## Calculated birefringence and shear modulus of crystals of space group I4_1/amd

We calculated the birefringence and shear modulus of 6 crystals of space group I4_1/amd with PBE, using VASP, and collected the results in this table. The mean atomic mass isn't a calculated result. It follows directly from the formula.

```
crystal,"birefringence, extraordinary less ordinary index",mean atomic mass (u),shear modulus (GPa)
SiO2,0.02,20,150
HfSiO4,0.06,45,106
NaLuO2,0.02,57,70
TiO2,-0.11,27,55
HfO2,-0.02,70,51
ZrO2,-0.05,41,40
```

Among these, SiO2 has the highest shear modulus (150 GPa) and ZrO2 has the lowest shear modulus (40 GPa). On the whole, a higher shear modulus goes along with a higher birefringence in this table.

Not every pair fits. The shear modulus of SiO2 is higher than that of HfSiO4 (150 GPa against 106 GPa), and still the birefringence of SiO2 is lower (0.02 against 0.06). Going down a group, as in TiO2 55 GPa, ZrO2 40 GPa, HfO2 51 GPa, the shear modulus doesn't change in one direction throughout.